Maximum shift of a host atom, defect formation energy and outward shift of the neighbours for a set of point defects in crystals that contain sulfur

This table gives the maximum shift of a host atom, defect formation energy and outward shift of the neighbours of 10 point defects in crystals that contain sulfur. The figures were calculated, using MACE-MPA-0+D3(BJ) within MACE.

```
crystal    crystal structure                                                                 defect  max. shift of a host atom (Å)  defect formation energy (eV)  mean outward shift of neighbours (Å)
Mg4Te3S                P-4m2  S vacancy, +0.75% biaxial strain in the (001) plane, cell of 31 atoms                            0.4                          4.57                                  -0.3
ZrSnSe2S2               P3m1                             S vacancy (next to 3 Sn), cell of 23 atoms                            0.8                          1.62                                   0.0
BiSI                    Pnma                                     I-on-Bi antisite, cell of 24 atoms                            0.4                          2.44                                   0.2
FeS2                    Pnnm                                           Fe vacancy, cell of 23 atoms                            0.1                          0.59                                   0.0
WMoTe2S2                P3m1                       W-on-Mo antisite (next to 6 S), cell of 36 atoms                            0.0                          0.19                                   0.0
Ga4Se3S                 P3m1                                            S vacancy, cell of 31 atoms                            0.2                          3.12                                  -0.2
MgIn2S4               spinel                                    In-on-Mg antisite, cell of 28 atoms                            0.1                          1.78                                   0.0
SnS2                  P6_3mc                                     S-on-Sn antisite, cell of 24 atoms                            0.2                          1.57                                  -0.1
WMoS4                     Pm                                     W-on-Mo antisite, cell of 36 atoms                            0.0                          0.07                                   0.0
Al8Se7S                   Cm                             Se vacancy (site 3 of 7), cell of 31 atoms                            0.3                          3.20                                  -0.3
```

For the defect formation energy, the extremes are the S vacancy in Mg4Te3S (4.57 eV) and the W-on-Mo antisite in WMoS4 (0.07 eV), the former being the highest and the latter the lowest. There is a tendency, rather than a strict rule, for a larger maximum shift of a host atom to accompany a higher defect formation energy. One case running against this is the S vacancy in ZrSnSe2S2, whose maximum shift of a host atom (0.8 Å) exceeds that of the S vacancy in Ga4Se3S (0.2 Å) while its defect formation energy (1.62 eV) is lower than that of the S vacancy in Ga4Se3S (3.12 eV). The S-on-Sn antisite in SnS2 also departs from the pattern when set against the In-on-Mg antisite in MgIn2S4: its maximum shift of a host atom is larger (0.2 Å against 0.1 Å), yet its defect formation energy is lower (1.57 eV against 1.78 eV).

All defects considered here are neutral. Their energies are given for atoms exchanged with the pure elements.